**Calculated bulk modulus, elastic constant C44 and formation energy: crystals that contain germanium**

The table below lists the bulk modulus, elastic constant C44 and formation energy of 8 crystals that contain germanium, calculated with PET-OMat-S in UPET.

```
crystal	structure	bulk modulus (GPa)	C44 (GPa)	formation energy (eV/atom)
Sr4GeBr4	P-43m	22.77	3	-1.5171
CsSrAl7Ge	P4mm	42.62	6	-0.0675
NaGe2	CdI2 type	28.93	7	-0.0419
Ca2Hg3Ge	R-3m	48.76	14	-0.2952
GeSn2Te2Se	P-3m1	42.60	41	-0.2684
LaMnCrGe2	I-4m2	76.58	66	-0.4068
Fe6Si3GeSn2	P-6m2	128.25	66	-0.1578
Ni3Pd3Si2Ge	P-6	172.52	88	-0.5664
```

The elastic constant C44 ranges from 3 GPa for Sr4GeBr4 to 88 GPa for Ni3Pd3Si2Ge. If you compare the bulk modulus and the elastic constant C44 column, you will see that a higher bulk modulus mostly goes with a higher elastic constant C44. Not every pair fits. Take CsSrAl7Ge (bulk modulus 42.62 GPa, elastic constant C44 6 GPa) and NaGe2 (bulk modulus 28.93 GPa, elastic constant C44 7 GPa): CsSrAl7Ge has the higher bulk modulus, yet its elastic constant C44 is lower.